Below are density of states near the Fermi level, work function and surface energy of 16 films that contain arsenic. All values were calculated with PBE in GPAW.

| crystal | crystal structure | film | DOS within 0.2 eV of the Fermi level (states/eV per atom) | work function (eV) | surface energy (J/m²) |
|---|---|---|---|---|---|
| YAs(001) | rock salt | 17.5 Å | 0.09 | 4.1 | 0.65 |
| Na4PdPtAs4(100) | C2/m | 20.4 Å | 0.15 | 2.3 | 0.24 |
| CoAgAs4(010) | P2_1/c | 6.0 Å | 0.27 | 4.7 | 0.45 |
| SrAg4As2(10-11) | R-3m | 7.9 Å | 0.32 | 3.8 | 0.84 |
| Cu2As(100) | P4/nmm | 9.6 Å | 0.33 | 4.8 | 0.74 |
| CuSnAs2(110) | I-42d | 8.2 Å | 0.45 | 4.8 | 0.56 |
| Cr2SbAs(11-20) | P-6m2 | 3.8 Å | 0.46 | 5.0 | 0.64 |
| Nb3AsP2(010) | Imm2 | 15.2 Å | 0.47 | 4.6 | 2.43 |
| InAs(001) | rock salt | 11.5 Å | 0.53 | 4.5 | 0.25 |
| NiSnAs2(11-20) | R3m | 8.0 Å | 0.56 | 4.3 | 0.27 |
| CoAs(001) | Pnma | 5.9 Å | 0.60 | 4.9 | 1.08 |
| NiAs(10-10) | NiAs type | 9.5 Å | 0.70 | 4.8 | 0.80 |
| BaNi2As2(010) | C2/m | 8.4 Å | 0.72 | 3.8 | 0.60 |
| TiAs(11-20) | P6_3/mmc | 3.6 Å | 0.74 | 4.8 | 0.91 |
| CoPdAs(010) | Pnma | 3.7 Å | 0.93 | 4.7 | 1.50 |
| BaYAs(100) | I4/mmm | 6.7 Å | 1.12 | 2.1 | 0.22 |

Between surface energy and density of states near the Fermi level the table shows no evident link. The highest density of states near the Fermi level belongs to BaYAs(100) (1.12 states/eV per atom), the lowest density of states near the Fermi level to YAs(001) (0.09 states/eV per atom).